### Table of calculated defect formation energy and maximum shift of a host atom: point defects in crystals that contain nitrogen

This table gives calculated values, not measured ones: the defect formation energy and maximum shift of a host atom of 10 point defects in crystals that contain nitrogen, obtained with PET-OMAD-S in UPET.

| crystal | crystal structure | defect | defect formation energy (eV) | max. shift of a host atom (Å) |
|---|---|---|---|---|
| Hf2CN | P4/mmm | Hf vacancy (next to 2 C and 4 N), cell of 31 atoms | 4.680 | 0.10 |
| Nb2CN | R-3m | C interstitial, cell of 29 atoms | 4.651 | 0.85 |
| TaNbCN | P3m1 | N vacancy, cell of 35 atoms | 3.579 | 0.02 |
| TaNb3N4 | P-6m2 | Nb vacancy (site 1 of 2), cell of 31 atoms | 2.986 | 0.12 |
| Zr7HfN8 | C2/m | H interstitial, cell of 33 atoms | 1.223 | 0.12 |
| Zr4HfC2N3 | R3m | H interstitial, cell of 31 atoms | 1.020 | 0.09 |
| Al3InAsN3 | P3m1 | As-on-Al antisite (next to 1 N), +3% biaxial strain in the (0001) plane, cell of 32 atoms | 0.521 | 1.22 |
| Zr2HfCN2 | P3m1 | Hf-on-Zr antisite (next to 6 N), cell of 24 atoms | -0.036 | 0.03 |
| SiGe5N8 | F-43m | Si-on-Ge antisite (4-fold site), cell of 28 atoms | -1.892 | 0.07 |
| Y2AlInN4 | R3m | Al-on-In antisite, cell of 32 atoms | -2.148 | 0.47 |

In this table, the defect formation energy and the maximum shift of a host atom show no clear relation. Of all entries, the Hf vacancy in Hf2CN reaches the highest defect formation energy (4.680 eV), while the Al-on-In antisite in Y2AlInN4 shows the lowest (-2.148 eV). Each defect is neutral, and its energy is given for exchange of atoms with the pure elements.